We calculated the mean nearest-neighbour distance and surface energy of 16 films with (110) faces with PET-OMat-S, using UPET. The results are listed below.

| crystal | crystal structure | film | mean nearest-neighbour distance (Å) | surface energy (J/m²) |
|---|---|---|---|---|
| Na2CdPb(110) | F-43m | 10.6 Å | 3.160 | 0.3 |
| ScAg(110) | CsCl type | 14.4 Å | 2.895 | 1.0 |
| Pb3SeS2(110) | I4/mmm | 6.0 Å | 2.734 | 0.1 |
| Mo(110) | bcc | 17.6 Å | 2.694 | 2.8 |
| Nb2PtRu(110) | P4/mmm | 8.1 Å | 2.692 | 2.2 |
| Li2InNi(110) | F-43m | 6.5 Å | 2.591 | 0.9 |
| ScHfCu2(110) | P4/mmm | 4.5 Å | 2.573 | 1.3 |
| AlNi(110) | CsCl type | 18.2 Å | 2.478 | 1.6 |
| GaAs(110) | zinc blende | 10.1 Å | 2.476 | 0.5 |
| AlNi2Sb(110) | Pmm2 | 4.8 Å | 2.459 | 0.6 |
| TiSi2(110) | Fddd | 4.1 Å | 2.436 | 2.0 |
| Cr2Al(110) | I4/mmm | 8.4 Å | 2.407 | 2.3 |
| NbNiSi(110) | half-Heusler | 4.0 Å | 2.369 | 1.9 |
| CoNiSi2(110) | Pmm2 | 6.6 Å | 2.317 | 1.2 |
| YScN2(110) | P4/mmm | 21.3 Å | 2.302 | 0.9 |
| Ti2CrN3(110) | I4/mmm | 6.3 Å | 2.045 | 1.0 |

Of all entries, Na2CdPb(110) has the largest mean nearest-neighbour distance (3.160 Å) and Ti2CrN3(110) the smallest mean nearest-neighbour distance (2.045 Å). No clear trend links the surface energy to the mean nearest-neighbour distance across these crystals.